Crystals of four elements: density and volume per atom

Here are density and volume per atom for 6 crystals of four elements. The calculations used MACE-MPA-0+D3(BJ) and were carried out in MACE. Mean atomic masses were not calculated by the method. They are taken from the formula.

```
crystal     structure  density (g/cm³)  volume per atom (Å³)  mean atomic mass (u)
ZnAg2SiSe4        I-4             5.46                23.756                    78
PbSbS2Br         C2/m             5.55                28.327                    95
Sr2TaGaO6        I4/m             6.97                12.436                    52
Sr2TiSnO6      P4/mmm             5.70                12.761                    44
ZnCdTeSe         Pmm2             5.58                28.596                    96
In6Te3Se2S         Cm             5.44                32.075                   105
```

The densities mostly run against the volumes per atom. A crystal with a larger volume per atom usually has a lower density. ZnCdTeSe and ZnAg2SiSe4 are one exception to this. The volume per atom of ZnCdTeSe is larger (28.596 Å³ against 23.756 Å³). Its density is higher (5.58 g/cm³ against 5.46 g/cm³). The density in g/cm³ equals 1.6605 times the mean atomic mass in u, divided by the volume per atom in Å³. The density ranges from 5.44 g/cm³ for In6Te3Se2S to 6.97 g/cm³ for Sr2TaGaO6. Some crystals in this set exist only on paper. Calculations of this kind cannot tell which ones can be made.